## Results for crystals of two elements: mean nearest-neighbour distance and bulk modulus

We calculated the mean nearest-neighbour distance and bulk modulus of 6 crystals of two elements with PBEsol+D3(BJ), using Quantum ESPRESSO 7.5. The results are collected in the table.

\begin{tabular}{lrr}
\hline
crystal & mean nearest-neighbour distance (Å) & bulk modulus (GPa) \\
\hline
BN (zinc blende) & 1.556 & 392 \\
AgI (rock salt) & 2.944 & 56 \\
GaN (zinc blende) & 1.938 & 197 \\
AlN (zinc blende) & 1.886 & 208 \\
AgBr (rock salt) & 2.797 & 61 \\
InN (zinc blende) & 2.139 & 145 \\
\hline
\end{tabular}

The mean nearest-neighbour distance ranged from 1.556 Å for BN to 2.944 Å for AgI. There was no exception: listing the crystals by mean nearest-neighbour distance listed them by bulk modulus in reverse. In the series BN 1.556 Å, AlN 1.886 Å, GaN 1.938 Å, InN 2.139 Å, where one element moved down its group, the mean nearest-neighbour distance increased at every step.